Results for films with (001) faces: ionisation energy, band gap and electron affinity

We calculated the ionisation energy, band gap and electron affinity of 15 films with (001) faces. The calculations used r2SCAN+rVV10 and were run in VASP 6.6.1. All structures come from an earlier relaxation with PBEsol.

| crystal | crystal structure | film | ionisation energy (eV) | band gap (eV) | electron affinity (eV) |
|---|---|---|---|---|---|
| LiI(001) | – | 15 Å, Li at the surface | 6.261 | 5.055 | 1.21 |
| RbSO2F(001) | P2_1/m | 20.4 Å | 6.561 | 4.442 | 2.12 |
| LuNbO4(001) | P2/c | 5.2 Å | 7.628 | 4.420 | 3.21 |
| HfO2(001) | P2_1/c | 10.3 Å | 7.438 | 4.231 | 3.21 |
| Al2Ge2O7(001) | C2/c | 4.6 Å | 6.960 | 3.928 | 3.03 |
| SrZrO3(001) | Pnma | 5.8 Å | 5.626 | 3.873 | 1.75 |
| AlN(001) | – | 10 Å, Al at the surface | 4.993 | 3.771 | 1.22 |
| HfSO(001) | P2_13 | 11.3 Å | 5.291 | 2.476 | 2.82 |
| Ge(001) | diamond | 5.7 Å, H-capped | 5.288 | 2.225 | 3.06 |
| CsI3(001) | Pnma | 10.1 Å | 6.156 | 2.148 | 4.01 |
| Bi2O3(001) | P-42_1c | 8.3 Å | 6.506 | 2.124 | 4.38 |
| Zr3Hf3Se4O8(001) | – | 8 Å, Se at the surface | 6.797 | 1.893 | 4.90 |
| AgCl(001) | – | 11 Å, Ag at the surface | 5.624 | 1.561 | 4.06 |
| PbS(001) | rock salt | 17.7 Å | 4.513 | 1.238 | 3.27 |
| TaSeN(001) | P2_1/c | 11.2 Å | 5.837 | 0.295 | 5.54 |

Crystals with a larger electron affinity mostly have a smaller band gap. An exception to the trend: LuNbO4(001) has a larger electron affinity than AlN(001) (3.21 eV against 1.22 eV), but a larger band gap (4.420 eV against 3.771 eV). The electron affinity ranges from 1.21 eV for LiI(001) to 5.54 eV for TaSeN(001).